The table lists Debye temperature and mean nearest-neighbour distance for 11 crystals of space group Pmm2. All values were calculated with PET-OMat-S in UPET.

```
crystal      elastic Debye temperature (K)  mean nearest-neighbour distance (Å)
In4Sb3P                                205                                 2.73
ErZrHf2                                263                                 3.19
Cu2AgIr                                278                                 2.64
Ni3Cu3Sb2                              283                                 2.61
PtIrSi2                                293                                 2.42
Ni4PtSi2Ge                             317                                 2.38
Ti2TaNi6Pt3                            376                                 2.60
Ga5InP6                                387                                 2.40
Co2NiCu                                432                                 2.48
ZrHfNb2N4                              582                                 2.25
HfCrN2                                 585                                 2.14
```

For mean nearest-neighbour distance, the top value is 3.19 Å, for ErZrHf2. The bottom value is 2.14 Å, for HfCrN2. Debye temperature and mean nearest-neighbour distance tend to move in opposite directions. Where the Debye temperature is higher, the mean nearest-neighbour distance is mostly smaller. An example that breaks the trend is Co2NiCu, whose Debye temperature of 432 K is higher than the 317 K of Ni4PtSi2Ge, but whose mean nearest-neighbour distance of 2.48 Å is larger than the 2.38 Å of Ni4PtSi2Ge.